Defect formation energy, outward shift of the neighbours and maximum shift of a host atom of point defects in crystals that contain hafnium

Listed here are 8 point defects in crystals that contain hafnium with their defect formation energy, outward shift of the neighbours and maximum shift of a host atom, calculated at the MACE-MPA-0+D3(BJ) level using MACE 0.3.16.

```
crystal,crystal structure,defect,defect formation energy (eV),mean outward shift of neighbours (Å),max. shift of a host atom (Å)
HfPtS4,C2/m,"Hf vacancy, cell of 35 atoms",6.0,-0.37,0.803
Ba3HfTi2O9,Pmm2,"Hf-on-Ba antisite (site 2 of 2), cell of 30 atoms",1.6,-0.04,0.232
Hf3TiSe4S4,P3m1,"S-on-Se antisite (site 1 of 4), cell of 48 atoms",-0.5,-0.02,0.021
ZrHf3Se3S5,Cm,"Hf vacancy (next to 4 S and 2 Se), cell of 23 atoms",6.7,0.01,0.899
ZrHf3Te2Se6,Pm,"Se vacancy (site 2 of 6), cell of 23 atoms",3.2,0.13,0.196
HfSnSeS3,P3m1,"S vacancy (site 2 of 3), cell of 23 atoms",3.7,0.15,0.149
ZrHfO4,Pc,"Zr vacancy, cell of 23 atoms",15.7,0.21,0.755
Hf5Se9S,P3m1,"Se vacancy (site 5 of 9), cell of 44 atoms",3.1,0.27,0.275
```

Across this set, the outward shift of the neighbours gives no reliable indication of the defect formation energy. Taking the 5 crystals that contain selenium as a group, I obtain a mean outward shift of the neighbours of 0.11 Å, against -0.07 Å for all other entries.

All defects considered here are neutral. Their energies are given for atoms exchanged with the pure elements.